Calculated values of electron affinity and band gap across films with (010) faces

For 15 films with (010) faces, the electron affinity and band gap were calculated with PBEsol using VASP, and the results are collected in the table below.

| crystal | crystal structure | film | electron affinity (eV) | band gap (eV) |
|---|---|---|---|---|
| Sr2CN2Cl2(010) | C2/m | 10.6 Å | 1.483 | 3.24 |
| Zn4SeS3(010) | Cm | 7.7 Å | 3.529 | 2.55 |
| Mg5ZnO6(010) | Cmmm | 12.7 Å | 1.970 | 2.39 |
| MgCd2C3N6(010) | C2/m | 5.2 Å | 2.800 | 2.28 |
| MgGeN2(010) | Pna2_1 | 13.3 Å | 3.301 | 2.21 |
| NaSc2AgO4(010) | C2/m | 4.8 Å | 2.290 | 1.60 |
| CdGeN2(010) | – | 14 Å, Cd at the surface | 4.840 | 1.03 |
| Sc2GaN3(010) | Immm | 6.7 Å | 3.199 | 0.90 |
| Cd2Pb3Se5(010) | C2/m | 9.0 Å | 3.772 | 0.86 |
| ZrS2(010) | P2_1/c | 6.3 Å | 3.554 | 0.84 |
| In6AsP5(010) | Cm | 18.8 Å | 4.290 | 0.80 |
| Sc3GaIn2N6(010) | C2/m | 14.4 Å | 3.409 | 0.69 |
| Ge3SnTe4(010) | Cm | 6.3 Å | 4.326 | 0.34 |
| Al3Ga2As2P3(010) | Cm | 5.9 Å | 5.135 | 0.30 |
| AlGa4As4P(010) | Cm | 6.0 Å | 4.981 | 0.18 |

Of the crystals listed, Sr2CN2Cl2(010) has the largest band gap (3.24 eV) and AlGa4As4P(010) the smallest (0.18 eV). On the whole, the band gap tends to fall as the electron affinity rises. The tendency does not hold for CdGeN2(010) and Sc3GaIn2N6(010). The electron affinity is 4.840 eV for CdGeN2(010) and 3.409 eV for Sc3GaIn2N6(010), while the band gap is 1.03 eV and 0.69 eV respectively, so the band gap of CdGeN2(010) is larger. The mean band gap is 2.29 eV among the 3 crystals that contain magnesium and 1.11 eV among the rest. A near-identical electron affinity, 3.529 eV for Zn4SeS3(010) and 3.554 eV for ZrS2(010), does not bring a similar band gap. The values are 2.55 eV and 0.84 eV.